# Calculated electron affinity and band gap of films that contain bismuth

The table lists the calculated electron affinity and band gap of 8 films that contain bismuth, obtained at the PBEsol level with the unnamed plane-wave code.

| crystal | crystal structure | film | electron affinity (eV) | band gap (eV) |
|---|---|---|---|---|
| BiVO4(100) | I4_1/amd | 3.7 Å | 4.2 | 3.244 |
| NaBiS2(11-20) | R-3m | 8.1 Å | 3.0 | 1.800 |
| SrAgBiSe3(010) | P2_1/m | 4.2 Å | 3.6 | 1.509 |
| LaBiO4(001) | C2/c | 4.1 Å | 4.7 | 1.273 |
| CuBiS2(100) | Pnma | 6.2 Å | 3.5 | 0.712 |
| Li9Bi2Sb(001) | Immm | 21.0 Å | 3.3 | 0.609 |
| Bi2TeO2(101) | I4/mmm | 11.4 Å | 3.4 | 0.575 |
| Ge2BiSbTe5(010) | Cm | 12.1 Å | 4.1 | 0.504 |

No crystal in the table exceeded the electron affinity of LaBiO4(001), which came to 4.7 eV, and none fell below the 3.0 eV of NaBiS2(11-20). Knowing the band gap of a crystal here said little about its electron affinity. The 3 crystals that contain oxygen had a mean electron affinity of 4.1 eV, the rest one of 3.5 eV.